## Elastic constant C33, bulk modulus and maximum zone-centre phonon frequency without LO shift of crystals of space group P-4m2 that contain phosphorus

The table lists the elastic constant C33, bulk modulus and maximum zone-centre phonon frequency without LO shift of 10 crystals of space group P-4m2 that contain phosphorus, calculated with SevenNet-l3i5 in SevenNet.

```
crystal,C33 (GPa),bulk modulus (GPa),"max. phonon at Γ, no LO shift (cm⁻¹)"
CdPbP2,67,49.3,270
CdSnP2,80,52.7,291
In4Sb3P,60,41.5,295
In2AsP,82,51.1,310
In6SbAs2P3,77,48.0,318
AlInSbP,74,50.5,342
TiAlP2,121,91.5,377
GaAlP2,115,79.9,393
Al4AsP3,117,82.8,425
Nb4Ni3P8,281,224.6,432
```

In most cases, the crystals with the higher elastic constant C33 also have the higher maximum zone-centre phonon frequency without LO shift. CdSnP2 and AlInSbP run against this: CdSnP2 has the higher elastic constant C33 (80 GPa against 74 GPa), yet its maximum zone-centre phonon frequency without LO shift is lower (291 cm⁻¹ against 342 cm⁻¹). For the 4 crystals that contain aluminium, the mean maximum zone-centre phonon frequency without LO shift is 384 cm⁻¹. For the rest it is 319 cm⁻¹.